Calculations with PBEsol in the unnamed code gave shear modulus, elastic constant C33 and formation energy for 18 crystals of space group P4/mmm. The table collects the results.

<table>
<tr><th>crystal</th><th>shear modulus (GPa)</th><th>C33 (GPa)</th><th>formation energy (eV/atom)</th></tr>
<tr><td>NaLaZr2O6</td><td>77</td><td>340.01</td><td>−3.207</td></tr>
<tr><td>CaTi2SnO6</td><td>101</td><td>337.50</td><td>−2.733</td></tr>
<tr><td>HfTiPb2O6</td><td>94</td><td>328.45</td><td>−2.435</td></tr>
<tr><td>Ca2Cr2O5</td><td>55</td><td>170.68</td><td>−2.331</td></tr>
<tr><td>CaFeO2</td><td>86</td><td>171.92</td><td>−2.080</td></tr>
<tr><td>BaSrPCl</td><td>23</td><td>110.16</td><td>−1.649</td></tr>
<tr><td>BaSrBiCl</td><td>16</td><td>80.71</td><td>−1.518</td></tr>
<tr><td>TiAlN2</td><td>197</td><td>467.26</td><td>−1.485</td></tr>
<tr><td>Cs2PtI4</td><td>5</td><td>14.75</td><td>−1.125</td></tr>
<tr><td>Cs2AuPCl6</td><td>14</td><td>33.60</td><td>−1.108</td></tr>
<tr><td>AlRh2Mo</td><td>143</td><td>363.86</td><td>−0.625</td></tr>
<tr><td>Ti2Al5Mo</td><td>67</td><td>202.84</td><td>−0.331</td></tr>
<tr><td>Ti5Ni3</td><td>49</td><td>175.15</td><td>−0.315</td></tr>
<tr><td>TiCuRu2</td><td>83</td><td>266.55</td><td>−0.174</td></tr>
<tr><td>CuIr2W</td><td>140</td><td>366.82</td><td>−0.108</td></tr>
<tr><td>TiNb3</td><td>16</td><td>210.61</td><td>0.027</td></tr>
<tr><td>Cu2AgRh</td><td>43</td><td>215.80</td><td>0.116</td></tr>
<tr><td>NiRu</td><td>134</td><td>373.53</td><td>0.164</td></tr>
</table>

The formation energy ranges from −3.207 eV/atom for NaLaZr2O6 to 0.164 eV/atom for NiRu. In this table the elastic constant C33 and the formation energy show no clear relation. The mean formation energy is −2.557 eV/atom for crystals that contain oxygen. There are 5 of them. The remaining crystals average −0.625 eV/atom.